# Computed electron affinity, surface energy and mean nearest-neighbour distance of selected films that contain antimony

Calculations were carried out with VASP 6.6.1 at the PBEsol level for 8 films that contain antimony. The electron affinity, surface energy and mean nearest-neighbour distance obtained are listed below.

| crystal | crystal structure | film | electron affinity (eV) | surface energy (J/m²) | mean nearest-neighbour distance (Å) |
|---|---|---|---|---|---|
| Ga3SbP2(11-20) | P3m1 | 8.0 Å | 4.125 | 0.60 | 2.386 |
| Al4SbAs3(010) | Cm | 4.1 Å | 3.803 | 0.61 | 2.433 |
| Sb2AsS2(110) | C2/m | 3.7 Å | 4.888 | 0.44 | 2.443 |
| GaIn2Sb2As(11-20) | P3m1 | 6.6 Å | 4.565 | 0.50 | 2.645 |
| In5Sb2As3(100) | I-4m2 | 6.7 Å | 4.529 | 0.52 | 2.696 |
| Li9BiSb2(001) | Immm | 6.9 Å | 3.578 | 0.64 | 2.717 |
| In3Sb2As(100) | I-4m2 | 6.8 Å | 4.508 | 0.49 | 2.737 |
| Sn2SbBr(11-20) | P-6m2 | 4.3 Å | 4.222 | 0.31 | 2.906 |

Among the crystals listed, the electron affinity is largest for Sb2AsS2(110), at 4.888 eV, and smallest for Li9BiSb2(001), at 3.578 eV. Crystals with a higher surface energy tend to have a smaller electron affinity. A departure from this tendency is seen for GaIn2Sb2As(11-20) and Sn2SbBr(11-20). Although the surface energy of GaIn2Sb2As(11-20) (0.50 J/m²) is higher than that of Sn2SbBr(11-20) (0.31 J/m²), its electron affinity is larger, at 4.565 eV against 4.222 eV.